Band gap, effective hole mass and effective electron mass of crystals of space group C2

For 18 crystals of space group C2 I have put together the band gap, effective hole mass and effective electron mass below. None of these numbers are measured. They come from PBE calculations run in GPAW. The crystal structures themselves had been relaxed beforehand with a different method, PBEsol.

```
crystal         band gap (eV)  hole mass (mₑ)  electron mass (mₑ)
Ga3In5S8                 0.38            0.36                0.32
AlGa3Ag4Te4Se4           0.49            0.16                0.06
AlGa2SbAs2               0.60            0.11                0.05
Al2Ga4SbAs4P             0.69            0.14                0.07
CdHgSnSe2S2              0.88            0.29                0.14
Zn2Cd2Te3Se              0.92            0.18                0.08
AlAgAs2P2                0.97            0.55                0.25
Al6SbAs2P3               0.98            0.28                0.28
Sn3CO8                   1.01            3.08                0.38
Al3In2As5                1.03            0.16                0.07
Al2Ga2CdHgTe8            1.29            0.24                0.15
MgHgSnSe2S2              1.30            0.40                0.19
Be2Cd2Te3Se              1.66            0.24                0.16
Al3InCd2Se8              1.75            0.39                0.17
Ge3CO8                   3.45            3.01                0.53
Hf2GeO6                  4.12            3.96                0.58
Si3CO8                   5.96            2.17                0.65
Si2CO6                   6.31            2.74                0.53
```

On the whole, the effective electron mass goes up with the effective hole mass: where the effective hole mass is larger, the effective electron mass is mostly larger too. The tendency does not hold for Sn3CO8 and Si3CO8. Although Sn3CO8 has a larger effective hole mass (3.08 mₑ against 2.17 mₑ), its effective electron mass (0.38 mₑ) is smaller than that of Si3CO8 (0.65 mₑ).

The 5 crystals that contain oxygen have a mean effective electron mass of 0.53 mₑ, the others one of 0.15 mₑ. The effective electron mass is largest for Si3CO8 (0.65 mₑ) and smallest for AlGa2SbAs2 (0.05 mₑ).